The density of states near the Fermi level, mean nearest-neighbour distance and work function of films with (110) faces

For each of 7 films with (110) faces, the table gives the density of states near the Fermi level, mean nearest-neighbour distance and work function, computed with PBEsol using the GPAW 26.7.0 code.

```json
[
  {"crystal": "WMoGe4(110)", "crystal structure": "Cmme", "film": "8.1 Å", "DOS within 0.2 eV of the Fermi level (states/eV per atom)": 0.52, "mean nearest-neighbour distance (Å)": 2.53, "work function (eV)": 4.71},
  {"crystal": "WMo2(110)", "crystal structure": "I4/mmm", "film": "11.1 Å", "DOS within 0.2 eV of the Fermi level (states/eV per atom)": 0.75, "mean nearest-neighbour distance (Å)": 2.65, "work function (eV)": 4.68},
  {"crystal": "MnNi2Sn(110)", "crystal structure": "Heusler", "film": "8.4 Å", "DOS within 0.2 eV of the Fermi level (states/eV per atom)": 0.63, "mean nearest-neighbour distance (Å)": 2.51, "work function (eV)": 4.52},
  {"crystal": "AlCu(110)", "crystal structure": "P4/mmm", "film": "6.0 Å", "DOS within 0.2 eV of the Fermi level (states/eV per atom)": 0.35, "mean nearest-neighbour distance (Å)": 2.53, "work function (eV)": 4.51},
  {"crystal": "MgAu(110)", "crystal structure": "CsCl type", "film": "20.8 Å", "DOS within 0.2 eV of the Fermi level (states/eV per atom)": 0.30, "mean nearest-neighbour distance (Å)": 2.81, "work function (eV)": 4.18},
  {"crystal": "ScNbGa2(110)", "crystal structure": "P4/mmm", "film": "4.1 Å", "DOS within 0.2 eV of the Fermi level (states/eV per atom)": 0.84, "mean nearest-neighbour distance (Å)": 2.79, "work function (eV)": 3.70},
  {"crystal": "NaBi(110)", "crystal structure": "P4/mmm", "film": "19.2 Å", "DOS within 0.2 eV of the Fermi level (states/eV per atom)": 0.49, "mean nearest-neighbour distance (Å)": 3.28, "work function (eV)": 3.21}
]
```

- For density of states near the Fermi level, ScNbGa2(110) sits at the upper end of the table with 0.84 states/eV per atom and MgAu(110) at the lower end with 0.30 states/eV per atom.
- As far as this table goes, the mean nearest-neighbour distance and the density of states near the Fermi level seem to be unrelated.
- MnNi2Sn(110) and AlCu(110) have almost the same mean nearest-neighbour distance, 2.51 Å and 2.53 Å, yet their density of states near the Fermi level differs clearly: 0.63 states/eV per atom against 0.35 states/eV per atom.